Using VASP with HSE06, I obtained the change in volume per atom and distance to the site's neighbours of 17 point defects in crystals that contain oxygen, listed in the table below.

| crystal | crystal structure | defect | change in volume (%) | mean distance to neighbours (Å) |
|---|---|---|---|---|
| Ba3V2O8 | R-3m | 12.5% P | 16.2 | 2.2582 |
| SrCu2O2 | I4_1/amd | 25% Cd | 15.9 | 2.2780 |
| SiO2 | rutile | 25% Se | 11.7 | 1.9635 |
| Ba3Nb2O8 | R-3m | 12.5% S | 11.0 | 2.3207 |
| Ba5Ta4O15 | P-3m1 | Br-doped, cell of 24 atoms | 7.6 | 2.5677 |
| Zr3GeO8 | I-42m | S-doped, cell of 24 atoms | 7.5 | 2.4919 |
| SrO2 | Cmcm | 25% Ba | 5.2 | 2.6508 |
| Ta2O5 | Cmmm | 25% Bi | 3.4 | 2.0594 |
| SrSiO3 | cubic perovskite | Ba-doped, cell of 40 atoms | 1.3 | 2.6349 |
| Al2O3 | R-3c | Fe-doped, cell of 40 atoms | 1.3 | 1.9979 |
| Li3NbO4 | I-43m | N-doped, cell of 32 atoms | 0.9 | 2.2938 |
| PbTiO3 | P4mm | 25% V | 0.9 | 1.9043 |
| TiO2 | I4_1/amd | 25% Pd | 0.8 | 1.9736 |
| WO3 | P4/nmm | 25% Ti | -0.2 | 1.9071 |
| Sc2Si2O7 | C2/m | Mn-doped, cell of 33 atoms | -1.1 | 2.0645 |
| BaTiO3 | P4mm | 25% Sr | -1.9 | 2.8017 |
| ZrO2 | P4_2/nmc | Mo-doped, cell of 24 atoms | -2.1 | 1.9781 |

In this set, the distance to the site's neighbours is largest for BaTiO3 with 25% Sr and smallest for PbTiO3 with 25% V. In this table I see no clear relation between the change in volume per atom and the distance to the site's neighbours. The mean distance to the site's neighbours is 2.5212 Å among the 3 crystals that contain strontium and 2.1845 Å among the others.